We ran PET-OMat-S calculations in UPET 0.3.1 for 17 crystals of space group R3m, and the table gives their Young's modulus, elastic constant C33 and elastic constant C44.

| crystal | Young's modulus (GPa) | C33 (GPa) | C44 (GPa) |
|---|---|---|---|
| MgHg3SeS3 | 43.68 | 77.1 | 14 |
| Li2CdSiGe2 | 58.62 | 88.0 | 24 |
| Si3GeSn4 | 51.70 | 88.6 | 17 |
| Li2MgSiGe2 | 59.25 | 94.0 | 24 |
| InPd2BiSb2 | 41.72 | 94.5 | 16 |
| Si4Ge5Pb | 83.10 | 99.6 | 31 |
| Zn8TeSe7 | 68.55 | 102.7 | 23 |
| AlInSbP | 73.96 | 107.2 | 25 |
| Ga2In3As2P3 | 82.44 | 121.6 | 29 |
| GaInAsP | 84.87 | 122.3 | 30 |
| Be2Cd3S5 | 59.99 | 143.5 | 22 |
| Be3HgSe2S2 | 89.61 | 170.0 | 31 |
| V2NiPdSi2 | 53.89 | 190.4 | 9 |
| Y4GaN5 | 86.57 | 200.6 | 22 |
| Al2CoCu | 130.34 | 238.0 | 58 |
| Sc4GaN5 | 130.43 | 242.6 | 35 |
| CoNi2Pd2 | 200.49 | 325.5 | 66 |

CoNi2Pd2 tops the table in elastic constant C33 with 325.5 GPa, while MgHg3SeS3 comes last with 77.1 GPa. In most pairs, the crystal with the higher Young's modulus also has the higher elastic constant C33.

Compare Si4Ge5Pb with V2NiPdSi2. With 83.10 GPa, Si4Ge5Pb has a higher Young's modulus than V2NiPdSi2 (53.89 GPa), and still its elastic constant C33 of 99.6 GPa is lower than that of V2NiPdSi2, which is 190.4 GPa. A mean elastic constant C33 of 92.5 GPa holds for the 4 crystals that contain germanium, compared with 164.3 GPa for the others.